## Ionisation energy, band gap and electron affinity of films with (100) faces from calculation

We calculated the ionisation energy, band gap and electron affinity of 12 films with (100) faces using LAK as implemented in VASP, and the results are collected in the following table. The crystal structures used in these calculations had previously been relaxed at the PBE level.

```
crystal         crystal structure                    film  ionisation energy (eV)  band gap (eV)  electron affinity (eV)
SiO2(100)                P4_32_12                   7.6 Å                   8.535          6.397                     2.1
ZrO2(100)                       –  9 Å, Zr at the surface                   5.415          3.362                     2.1
Pb6SeS5(100)                 C2/m                  19.2 Å                   4.562          0.845                     3.7
TiSnPb2O6(100)               I4/m                  11.4 Å                   6.206          2.462                     3.7
ZnSb(100)                    Pbca                   9.4 Å                   4.955          1.123                     3.8
CaPbO2(100)                  Pmma                   7.4 Å                   3.402          1.866                     1.5
YTeF(100)                  P4/nmm                  12.2 Å                   4.809          1.337                     3.5
Li4AgCl5(100)              I4/mmm                   7.5 Å                   6.628          3.718                     2.9
AlB2N3(100)                  Imm2                   5.5 Å                   6.018          3.179                     2.8
HfTiO4(100)               P-42_1m                   9.5 Å                   8.047          3.456                     4.6
GeO2(100)                  rutile                   4.5 Å                   9.054          3.082                     6.0
Y2Si3N4O3(100)            P-42_1m                   7.6 Å                   4.521          1.823                     2.7
```

- The ionisation energy ranges from 3.402 eV for CaPbO2(100) to 9.054 eV for GeO2(100).
- In general, a higher ionisation energy goes along with a larger band gap in this set.
- This trend does not hold for every pair, however. Of ZnSb(100) and CaPbO2(100), ZnSb(100) has the higher ionisation energy (4.955 eV against 3.402 eV), yet its band gap (1.123 eV) is smaller than that of CaPbO2(100) (1.866 eV).
- The 3 crystals that contain lead have a mean ionisation energy of 4.723 eV, while the remaining ones average 6.442 eV.